Calculated formation energy, volume per atom and density of states near the Fermi level of crystals of space group R-3m that contain carbon

The table below lists the formation energy, volume per atom and density of states near the Fermi level of 11 crystals of space group R-3m that contain carbon. All values were calculated with optB88-vdW in VASP.

| crystal | formation energy (eV/atom) | volume per atom (Å³) | DOS within 0.2 eV of the Fermi level (states/eV per atom) |
|---|---|---|---|
| Hf2Ta3C5 | -0.872 | 11.7 | 0.3 |
| TaVC2 | -0.585 | 10.2 | 0.4 |
| HfTiC2 | -1.000 | 11.4 | 0.1 |
| Hf2CN | -1.596 | 12.1 | 0.2 |
| Hf2CO | -1.970 | 12.2 | 0.3 |
| Hf2BC | -0.782 | 13.3 | 0.4 |
| ZrHfC2 | -1.060 | 12.8 | 0.1 |
| TaNbC2 | -0.641 | 11.4 | 0.4 |
| Hf2PC | -1.166 | 15.2 | 0.3 |
| HfAlC2 | -0.259 | 11.3 | 0.5 |
| HfTaC2 | -0.939 | 11.8 | 0.3 |

Among these crystals, TaVC2 had the smallest volume per atom (10.2 Å³) and Hf2PC the largest (15.2 Å³). The volume per atom and the formation energy tended to move in opposite directions: where the volume per atom was larger, the formation energy was usually lower. An exception to this tendency was Hf2BC: its volume per atom was larger than that of HfTiC2 (13.3 Å³ against 11.4 Å³), yet its formation energy was higher (-0.782 eV/atom against -1.000 eV/atom). A further exception was ZrHfC2, which had a larger volume per atom than Hf2CN (12.8 Å³ against 12.1 Å³), yet its formation energy of -1.060 eV/atom was higher than that of Hf2CN, at -1.596 eV/atom. Averaged over the 4 crystals that contain tantalum, the volume per atom was 11.3 Å³, compared with 12.6 Å³ for the remaining crystals. Although the volume per atom of HfTiC2, 11.4 Å³, was close to that of HfAlC2, 11.3 Å³, their formation energy differed markedly, at -1.000 eV/atom and -0.259 eV/atom.